Table of density and formation energy for crystals that contain nitrogen

Here are 6 crystals that contain nitrogen. The columns show density and formation energy. These are calculated values. The method is PBE, and the program is VASP.

| crystal | density (g/cm³) | formation energy (eV/atom) |
|---|---|---|
| YSc3AlN5 (R3m) | 4.6 | −1.6391 |
| AlNO4 (P3_121) | 2.8 | −0.9683 |
| Y3Al3Sb2N8 (Pm) | 5.0 | −0.8633 |
| Zr3WMo2N6 (P3m1) | 9.0 | −0.7794 |
| AlGa2In2N5 (C222) | 5.9 | −0.3718 |
| AlIn2As2N (I-4m2) | 5.2 | −0.0805 |

A higher density mostly goes with a higher formation energy. The link is not strict. Zr3WMo2N6 and AlIn2As2N break this trend. Zr3WMo2N6 has the higher density of the two, 9.0 g/cm³ against 5.2 g/cm³. Yet its formation energy is lower: −0.7794 eV/atom against −0.0805 eV/atom. The top value of the formation energy belongs to AlIn2As2N: −0.0805 eV/atom. The bottom value belongs to YSc3AlN5: −1.6391 eV/atom.

Volumes from PBE tend to be a little too large. Densities are then a little too low. Some crystals in this list exist only on paper. Whether the others can all be made is not shown by these calculations.